Arsenic vacancies: calculated defect formation energy and density of states near the Fermi level

This screening covered 18 arsenic vacancies. Their defect formation energy and density of states near the Fermi level were computed with PBE in GPAW and are collected in the table.

\begin{tabular}{lrrrr}
\hline
crystal & crystal structure & defect & defect formation energy (eV) & DOS within 0.4 eV of the Fermi level (states/eV per atom) \\
\hline
MgCuAs & P4/nmm & As vacancy, cell of 23 atoms & 1.87 & 0.156 \\
Ga3Sb2As & P3m1 & As vacancy, cell of 23 atoms & 2.45 & 0.166 \\
In2BAs3 & P3m1 & As vacancy (next to 1 B), +3\% biaxial strain in the (0001) plane, cell of 23 atoms & 1.97 & 0.209 \\
Al5InAs6 & P-3m1 & As vacancy (site 3 of 3), cell of 35 atoms & 1.33 & 0.255 \\
Zr2As3Se & P4mm & As vacancy (8-fold site), cell of 23 atoms & 0.54 & 0.270 \\
GeAs & I4mm & As vacancy, cell of 31 atoms & 0.97 & 0.330 \\
TaWAs4 & Cm & As vacancy (next to 3 As, 2 Ta and 3 W), cell of 35 atoms & 1.92 & 0.367 \\
NiAs2 & Pa-3 & As vacancy, cell of 23 atoms & 1.95 & 0.383 \\
Nb2AsP & Cm & As vacancy (site 2 of 3), cell of 35 atoms & 3.69 & 0.410 \\
GaIn2SbAs2 & P-3m1 & As vacancy, −0.8\% biaxial strain in the (0001) plane, cell of 23 atoms & 0.23 & 0.421 \\
GaAs & NiAs type & As vacancy, cell of 35 atoms & 0.01 & 0.435 \\
MnCuAs & P4/nmm & As vacancy, cell of 23 atoms & 1.86 & 0.439 \\
In2SbAs & R-3m & As vacancy, cell of 27 atoms & 0.45 & 0.470 \\
InMo6As & Pm-3 & As vacancy, cell of 31 atoms & 2.98 & 0.570 \\
Na2Re2AsP & P4mm & As vacancy, +3\% biaxial strain in the (001) plane, cell of 23 atoms & 3.16 & 0.601 \\
BaTi2As2O & P4/mmm & As vacancy, cell of 23 atoms & 2.52 & 0.678 \\
CoAuAs2 & P-3m1 & As vacancy, cell of 35 atoms & 1.03 & 0.692 \\
Fe2As & P4/nmm & As vacancy, cell of 23 atoms & 1.90 & 0.921 \\
\hline
\end{tabular}

We see no consistent pattern linking defect formation energy to density of states near the Fermi level among these crystals. The density of states near the Fermi level ranges from 0.156 states/eV per atom for the As vacancy in MgCuAs to 0.921 states/eV per atom for the As vacancy in Fe2As. We treat the defects as neutral, with energies for atoms exchanged with the pure elements.